Point defects in crystals that contain molybdenum, calculated maximum gap near the Fermi level and maximum shift of a host atom

Listed here are 9 point defects in crystals that contain molybdenum with their maximum gap near the Fermi level and maximum shift of a host atom. I obtained every value from r2SCAN+D3(BJ) calculations run in the unnamed code.

| crystal | crystal structure | defect | max. gap near the Fermi level (eV) | max. shift of a host atom (Å) |
|---|---|---|---|---|
| Mo3TeSeS4 | Cm | Te interstitial, cell of 28 atoms | 0.65 | 1.61 |
| WMoS4 | P-3m1 | S-on-W antisite, cell of 48 atoms | 0.30 | 0.07 |
| Mo4Se5S3 | Cm | Se vacancy (site 5 of 5), cell of 23 atoms | 0.21 | 0.06 |
| WMoSe2S2 | P3m1 | H interstitial, cell of 37 atoms | 0.23 | 0.05 |
| WMo3Se8 | P-6m2 | Se vacancy (site 4 of 4), cell of 47 atoms | 0.31 | 0.05 |
| WMo3S8 | Imm2 | S vacancy (site 4 of 4), cell of 23 atoms | 0.44 | 0.05 |
| MoSe2 | P6_3/mmc | H interstitial, cell of 25 atoms | 0.77 | 0.04 |
| W3MoS8 | P-6m2 | Mo-on-W antisite (site 2 of 2), cell of 48 atoms | 0.95 | 0.01 |
| WMo2S6 | – | Mo-on-W antisite, sheet, cell of 36 atoms | 1.72 | 0.01 |

I find the largest value of maximum gap near the Fermi level for the Mo-on-W antisite in WMo2S6, 1.72 eV, and the smallest for the Se vacancy in Mo4Se5S3, 0.21 eV. On the whole, the maximum shift of a host atom falls as the maximum gap near the Fermi level rises, though not for every pair. The Te interstitial in Mo3TeSeS4 and the H interstitial in WMoSe2S2 go against this: the Te interstitial in Mo3TeSeS4 has the larger maximum gap near the Fermi level of the two (0.65 eV against 0.23 eV), yet its maximum shift of a host atom is larger (1.61 Å against 0.05 Å). I find a mean maximum gap near the Fermi level of 0.43 eV for the 5 crystals that contain selenium and of 0.85 eV for the remainder.